### Crystals with the rock-salt structure: band gap, lattice parameter a and density

I calculated the band gap, lattice parameter a and density of 7 crystals with the rock-salt structure with r2SCAN+D4. The program used was VASP. The results are collected in the table. The mean atomic mass is not a calculated result. It follows directly from the chemical formula.

```
crystal	band gap (eV)	a (Å)	density (g/cm³)	mean atomic mass (u)
LaSb	0.000	6.54	6.192	130.34
NaBr	5.098	5.89	3.342	51.45
RbBr	4.917	6.90	3.343	82.69
LiH	3.652	3.99	0.831	3.97
TmSb	0.000	6.19	8.153	145.34
KBr	5.105	6.58	2.775	59.50
GdBi	0.000	6.36	9.449	183.12
```

When the density is higher, the band gap is usually smaller. The trend does not hold for NaBr and LiH. NaBr has a density of 3.342 g/cm³, while LiH has 0.831 g/cm³. However, NaBr has a band gap of 5.098 eV, which is larger than the 3.652 eV of LiH. The series NaBr 5.098 eV, KBr 5.105 eV, RbBr 4.917 eV follows one group of the periodic table downward. The band gap goes up and down along this series. I split the table into two groups. The 3 crystals that contain bromine have a mean band gap of 5.040 eV. For the rest, the mean is 0.913 eV.